Calculations with PBE in VASP gave the gap between filled and empty levels and maximum atomic spin moment of 14 chlorine-doped crystals that contain oxygen, which are listed in the table.

| crystal | crystal structure | defect | gap between filled and empty levels (eV) | max. spin moment of an atom (μB) |
|---|---|---|---|---|
| CoSO4 | Cmcm | Cl-doped, cell of 36 atoms | 0.398 | 2.6 |
| CeO2 | fluorite | Cl-doped, cell of 24 atoms | 0.000 | 0.1 |
| NiSbO3 | R3 | Cl-doped, cell of 40 atoms | 0.380 | 1.4 |
| KO | P-62m | Cl-doped, cell of 36 atoms | 0.000 | 0.2 |
| LaPO4 | I4_1/amd | Cl-doped, cell of 36 atoms | 1.222 | 0.3 |
| ZrP2O7 | Pa-3 | Cl-doped, cell of 40 atoms | 0.613 | 0.2 |
| Al2P3H3O9 | P6_3/m | Cl-doped, cell of 34 atoms | 1.141 | 0.3 |
| La2Zr2O7 | Fd-3m | Cl-doped, cell of 44 atoms | 0.371 | 0.1 |
| La2Lu2Y2O9 | P3m1 | Cl-doped, cell of 45 atoms | 0.611 | 0.2 |
| LiCoO2 | R-3m | Cl-doped, cell of 28 atoms | 0.000 | 0.3 |
| BaBe3O4 | P-62c | Cl-doped, cell of 64 atoms | 0.671 | 0.1 |
| Sr2VGaO6 | Fm-3m | Cl-doped, cell of 40 atoms | 0.060 | 0.9 |
| ZrHf2TiO8 | Pm | Cl-doped, cell of 24 atoms | 0.471 | 0.1 |
| GdBrO | P4/nmm | Cl-doped, cell of 24 atoms | 2.969 | 6.8 |

In this set, the maximum atomic spin moment did not follow the gap between filled and empty levels in any clear way.